## Crystals that contain vanadium: maximum atomic spin moment and degree of spin polarisation near the Fermi level

This table gives maximum atomic spin moment and degree of spin polarisation near the Fermi level for 11 crystals that contain vanadium. Calculations done in VASP at the TPSS level. Relaxation was done separately, with r2SCAN. Mean atomic mass is not a calculated result. It follows from the formula.

```json
[
  {"crystal": "Ca2VO4 (I4/mmm)", "max. spin moment of an atom (μB)": 0.781, "degree of spin polarisation (%)": 85.90, "mean atomic mass (u)": 28},
  {"crystal": "HfVSiC (R3m)", "max. spin moment of an atom (μB)": 0.526, "degree of spin polarisation (%)": 4.94, "mean atomic mass (u)": 67},
  {"crystal": "HfVO4 (R-3m)", "max. spin moment of an atom (μB)": 1.072, "degree of spin polarisation (%)": 100.00, "mean atomic mass (u)": 49},
  {"crystal": "VIrO4 (Cmmm)", "max. spin moment of an atom (μB)": 0.841, "degree of spin polarisation (%)": 49.25, "mean atomic mass (u)": 51},
  {"crystal": "BaSrHfVO6 (F-43m)", "max. spin moment of an atom (μB)": 0.928, "degree of spin polarisation (%)": 99.97, "mean atomic mass (u)": 55},
  {"crystal": "VPb2O4 (I4/mmm)", "max. spin moment of an atom (μB)": 0.969, "degree of spin polarisation (%)": 91.72, "mean atomic mass (u)": 76},
  {"crystal": "TiVO4 (I-4m2)", "max. spin moment of an atom (μB)": 0.983, "degree of spin polarisation (%)": 97.20, "mean atomic mass (u)": 27},
  {"crystal": "BaSrZrVO6 (F-43m)", "max. spin moment of an atom (μB)": 0.908, "degree of spin polarisation (%)": 99.76, "mean atomic mass (u)": 46},
  {"crystal": "SrZrVPbO6 (F-43m)", "max. spin moment of an atom (μB)": 0.917, "degree of spin polarisation (%)": 99.73, "mean atomic mass (u)": 53},
  {"crystal": "SrCaZrVO6 (F-43m)", "max. spin moment of an atom (μB)": 0.904, "degree of spin polarisation (%)": 99.30, "mean atomic mass (u)": 37},
  {"crystal": "HfVO4 (P4/mmm)", "max. spin moment of an atom (μB)": 1.055, "degree of spin polarisation (%)": 99.89, "mean atomic mass (u)": 49}
]
```

The maximum atomic spin moment of HfVO4 (R-3m) is the largest here, 1.072 μB. That of HfVSiC is the smallest, 0.526 μB. Degree of spin polarisation near the Fermi level and maximum atomic spin moment tend to rise together here. There are exceptions. BaSrZrVO6 is an exception with respect to VPb2O4. Its degree of spin polarisation near the Fermi level is higher (99.76 % against 91.72 %), but its maximum atomic spin moment is smaller (0.908 μB against 0.969 μB). BaSrHfVO6 also goes against the trend when compared with TiVO4. Its degree of spin polarisation near the Fermi level is higher (99.97 % vs. 97.20 %). Yet its maximum atomic spin moment is smaller (0.928 μB vs. 0.983 μB).